For 12 crystals that contain oxygen we have calculated the band gaps with B3LYP, using VASP, and the results are collected in the following table. The geometry of each crystal comes from an earlier relaxation with r2SCAN, which is a different method from the one used here. The mean atomic mass in the table is not a result of the calculations. It follows directly from the formula.

| crystal | band gap (eV) | mean atomic mass (u) |
|---|---|---|
| Zr2TiGeO8 (Cm) | 5.0 | 35.91 |
| RbClO3 (R3m) | 7.3 | 33.78 |
| Ag2SeO4 (Fddd) | 2.4 | 51.24 |
| YGe3H3O6 (R3m) | 3.7 | 31.22 |
| Ag2SO4 (Fddd) | 3.3 | 44.54 |
| ScPb2BiO6 (Amm2) | 1.1 | 76.43 |
| SnO2 (P6_222) | 3.9 | 50.24 |
| K3Ta3B2O12 (P-62m) | 4.5 | 43.69 |
| Sr2TiSnO6 (I4/m) | 5.0 | 43.78 |
| SrSnO3 (cubic perovskite) | 3.4 | 50.87 |
| TiSi2O6 (C2/c) | 5.3 | 22.23 |
| Sc2NbPb4BiO12 (Pmm2) | 2.2 | 70.63 |

On the whole, the mean atomic mass is lower where the band gap is larger. This is a tendency, not a strict law. Sr2TiSnO6 is an exception: its band gap is larger than that of YGe3H3O6 (5.0 eV against 3.7 eV), yet its mean atomic mass is higher, 43.78 u against 31.22 u. The 3 crystals that contain titanium have a mean band gap of 5.1 eV, the others one of 3.5 eV.